## Density of states near the Fermi level, change in volume per atom and distance to the site's neighbours of selected point defects in crystals that contain aluminium

All values below are calculated results, not measurements: density of states near the Fermi level, change in volume per atom and distance to the site's neighbours of 10 point defects in crystals that contain aluminium, obtained with PBE using GPAW.

| crystal | crystal structure | defect | DOS within 0.4 eV of the Fermi level (states/eV per atom) | change in volume (%) | mean distance to neighbours (Å) |
|---|---|---|---|---|---|
| Al3Ag | P4/mmm | 16.7% Si, −1% biaxial strain in the (001) plane | 0.361 | 0.22 | 2.861 |
| AlAg | WC type | 12.5% Si, −0.8% biaxial strain in the (0001) plane | 0.300 | 0.19 | 2.866 |
| Al | fcc | 6.25% Pb | 0.404 | 7.17 | 3.024 |
| Ta3Al5 | Pmmm | 20% Sn | 0.582 | 4.82 | 2.960 |
| Al2Cu | antifluorite | 25% Co | 0.389 | −1.24 | 2.432 |
| TiAlGa | I-4m2 | Ni-doped, cell of 24 atoms | 0.464 | −1.64 | 2.763 |
| Al3NiCu | P3m1 | 25% Co | 0.242 | −0.17 | 2.553 |
| ScAl2P3 | P-6m2 | C-doped, cell of 24 atoms | 0.299 | −3.60 | 2.250 |
| Be5Al4Fe2 | C2/m | Zn-doped, cell of 33 atoms | 0.379 | 1.97 | 2.304 |
| V2AlC | P6_3/mmc | In-doped, cell of 32 atoms | 0.596 | 1.56 | 2.865 |

There is a positive tendency between change in volume per atom and distance to the site's neighbours. Where the change in volume per atom is larger, the distance to the site's neighbours is mostly larger too. The tendency breaks for Zn-doped Be5Al4Fe2 and AlAg with 12.5% Si. Although the change in volume per atom of Zn-doped Be5Al4Fe2 (1.97 %) is larger than that of AlAg with 12.5% Si (0.19 %), the distance to the site's neighbours of Zn-doped Be5Al4Fe2 (2.304 Å) is smaller than that of AlAg with 12.5% Si (2.866 Å). Change in volume per atom ranges from −3.60 % for C-doped ScAl2P3 to 7.17 % for Al with 6.25% Pb.